Table of maximum gap near the Fermi level, distance to the site's neighbours and substitution energy for point defects in crystals that contain zirconium

Below are the maximum gap near the Fermi level, distance to the site's neighbours and substitution energy of 12 point defects in crystals that contain zirconium. All values come from r2SCAN calculations run in VASP 6.6.1.

| crystal | crystal structure | defect | max. gap near the Fermi level (eV) | mean distance to neighbours (Å) | substitution energy (eV) |
|---|---|---|---|---|---|
| K2ZrO3 | Pnma | Rb-doped, cell of 24 atoms | 4.3 | 2.9289 | 0.103 |
| ZrPdSn | half-Heusler | In-doped, cell of 24 atoms | 0.6 | 2.7740 | 0.938 |
| Cs2ZrI6 | Fm-3m | Ti-doped, cell of 36 atoms | 1.3 | 2.7704 | 1.337 |
| ZrCoSb | half-Heusler | S-doped, cell of 24 atoms | 1.2 | 2.5617 | 1.200 |
| Zr2HfTiO8 | I-42m | S-doped, cell of 24 atoms | 2.8 | 2.4052 | 4.251 |
| Zr3HfO8 | Pmm2 | Y-doped, cell of 24 atoms | 4.5 | 2.2640 | 2.451 |
| Zr3TiO8 | I-42m | Nb-doped, cell of 48 atoms | 2.7 | 2.1719 | 3.306 |
| ZrSiC2 | P3m1 | Sc-doped, cell of 32 atoms | 1.1 | 2.1694 | 0.946 |
| ZrO2 | Pca2_1 | Hf-doped, cell of 24 atoms | 4.4 | 2.1449 | -0.349 |
| ZrHfO4 | Pc | Ti-doped, cell of 24 atoms | 3.4 | 2.0943 | 1.662 |
| Zr3GeO8 | I-42m | Ta-doped, cell of 24 atoms | 3.7 | 1.9761 | 3.423 |
| ZrSiO4 | I4_1/amd | Sb-doped, cell of 36 atoms | 2.6 | 1.9224 | 8.398 |

Sorting the crystals by distance to the site's neighbours reveals no clear pattern in the maximum gap near the Fermi level. The energies listed are for neutral defects. The pure elements serve as the source and sink of exchanged atoms.